Calculated data: maximum atomic spin moment and formation energy of 12 crystals that contain magnesium. Method: PBE. Program: GPAW 26.7.0.

```
crystal        structure  max. spin moment of an atom (μB)  formation energy (eV/atom)
MgMo2P2O10            P1                             1.709                      -2.080
Mg2CdCo3O6          P3m1                             2.561                      -1.286
Mg3CdCo2Te6           Pm                             2.062                      -0.371
Mg2Co2N           P4/mmm                             1.469                       0.018
CaMg4Mn            P-6m2                             3.946                       0.219
MgCoF4              Cmmm                             2.640                      -2.597
MgCr4S8              R3m                             2.639                      -0.739
MgMn6AlGa2As3      P-6m2                             2.123                      -0.174
Y4MgScFe2           R-3m                             2.271                       0.187
MgCoO2              Pmmm                             2.357                      -1.623
MgCdCu2O4             Pm                             0.626                      -1.025
Mg4CoO5             Immm                             2.530                      -2.249
```

The maximum atomic spin moment of CaMg4Mn is 3.946 μB, the largest here. The maximum atomic spin moment of MgCdCu2O4 is 0.626 μB, the smallest here. The formation energy does not follow the maximum atomic spin moment in any clear way in these data. Compare MgCoF4 with MgCr4S8. Maximum atomic spin moment: 2.640 μB and 2.639 μB, nearly the same. Formation energy: -2.597 eV/atom and -0.739 eV/atom, clearly different.